### Films with (110) faces that contain germanium: calculated surface energy and mean nearest-neighbour distance

The following values of surface energy and mean nearest-neighbour distance were obtained from PET-OMAD-S calculations in UPET for 9 films with (110) faces that contain germanium.

```
crystal         crystal structure    film  surface energy (J/m²)  mean nearest-neighbour distance (Å)
GeSn4Te5(110)                  I4  13.9 Å                    0.3                               2.9378
Si2GeSn(110)               P4/mmm   5.4 Å                    0.4                               2.5735
LiGe(110)                  I4_1/a   7.0 Å                    0.5                               2.6091
GePb(110)             zinc blende   6.8 Å                    0.5                               2.7721
TiSiGe(110)                  Fdd2   4.2 Å                    1.5                               2.5548
Si4GeC(110)                   P-1   9.2 Å                    1.8                               2.0118
WMoSi2Ge2(110)               P4mm   7.0 Å                    1.9                               2.5739
WSiGe(110)                   I4mm   9.2 Å                    1.9                               2.5601
V3GeN(110)                   Cmcm   5.7 Å                    2.4                               2.0107
```

Among these crystals, the surface energy of V3GeN(110) is the highest, at 2.4 J/m². That of GeSn4Te5(110) is the lowest, at 0.3 J/m². Crystals with a higher surface energy tend to have a smaller mean nearest-neighbour distance. The tendency does not hold for every pair. For WMoSi2Ge2(110), the surface energy is higher than for TiSiGe(110) (1.9 J/m² and 1.5 J/m²), but the mean nearest-neighbour distance is larger (2.5739 Å and 2.5548 Å).